Change in volume per atom and distance to the site's neighbours of point defects in crystals that contain bismuth

Each row is one of 8 point defects in crystals that contain bismuth, with its change in volume per atom and distance to the site's neighbours as calculated with r2SCAN+rVV10 in VASP.

| crystal | crystal structure | defect | change in volume (%) | mean distance to neighbours (Å) |
|---|---|---|---|---|
| Ge2BiSbTe5 | R3m | 20% As | -5.446 | 2.5916 |
| Bi | R-3m | 6.25% Pb | -0.840 | 3.0998 |
| MgBi2O6 | P4_2/mnm | 25% As | -6.906 | 1.8580 |
| GeBi4Se7 | P-3m1 | Zn-doped, cell of 36 atoms | -2.091 | 3.0582 |
| GaGe2BiTe5 | P3m1 | 5% Br | 0.531 | 3.1989 |
| ScGe2BiTe5 | R3m | 12.5% Al | -0.985 | 2.7215 |
| Bi2TeO2 | I4/mmm | 25% Sb | -1.266 | 2.1399 |
| Bi5SbTe3Se3 | P3m1 | 6.67% Co | -2.511 | 2.5858 |

Broadly, crystals with a larger change in volume per atom also have a larger distance to the site's neighbours, though not every pair follows this. Take Bi2TeO2 with 25% Sb and Ge2BiSbTe5 with 20% As, though. The change in volume per atom of Bi2TeO2 with 25% Sb is larger, -1.266 % to -5.446 %, but its distance to the site's neighbours, at 2.1399 Å, is smaller than the 2.5916 Å of Ge2BiSbTe5 with 20% As. If we look down the change in volume per atom column, GaGe2BiTe5 with 5% Br has the largest change in volume per atom, 0.531 %, while MgBi2O6 with 25% As has the smallest change in volume per atom, -6.906 %.